Table of formation energy and volume per atom for crystals of space group Pmm2

Scope: 11 crystals of space group Pmm2. Quantities: formation energy and volume per atom. Method: SevenNet-l3i5, run in SevenNet 0.13.0.

```
crystal     formation energy (eV/atom)  volume per atom (Å³)
Zr3SiO8                         -2.952                  11.4
Hf2SiSnO8                       -2.651                  26.4
BaZrNbPbO6                      -2.558                  14.7
Ta3SbO10                        -2.428                  14.2
Al4Co2NiIr                      -0.736                  12.4
Mg3Ga2Pt3                       -0.597                  16.1
Co6Si5Ge                        -0.418                  11.4
Ni2SiGe                         -0.307                  12.5
Cu3Pt3SnSb                      -0.183                  15.9
In3Sb2P                         -0.145                  33.0
AlCu6Si                         -0.135                  12.2
```

The formation energy does not follow the volume per atom in any clear way here. For the 4 crystals that contain oxygen, the mean formation energy is -2.647 eV/atom, compared with -0.360 eV/atom for the others. The extremes of formation energy are -0.135 eV/atom for AlCu6Si and -2.952 eV/atom for Zr3SiO8.